## Elemental crystals compared by Grüneisen parameter and density of states near the Fermi level

The table below gathers 12 elemental crystals and gives their Grüneisen parameter and density of states near the Fermi level, all calculated with r2SCAN in VASP 6.6.1.

```
crystal,structure,Grüneisen parameter at 300 K,DOS within 0.2 eV of the Fermi level (states/eV per atom)
Au,fcc,3.5,0.27
Cu,fcc,2.0,0.28
Cu,R-3m,2.1,0.29
Cu,P6_3/mmc,2.0,0.29
Pb,fcc,3.0,0.49
Nb,Fd-3m,1.5,0.96
Ir,R-3m,2.6,1.04
Mn,fcc,2.1,1.32
Nb,bcc,1.7,1.46
Rh,R-3m,2.4,1.49
Sc,hcp,0.8,1.93
Pd,R-3m,2.4,2.26
```

Of all the crystals listed, Au has the largest Grüneisen parameter, namely 3.5, and Sc the smallest, namely 0.8. Comparing the density of states near the Fermi level with the Grüneisen parameter reveals no obvious pattern among these crystals.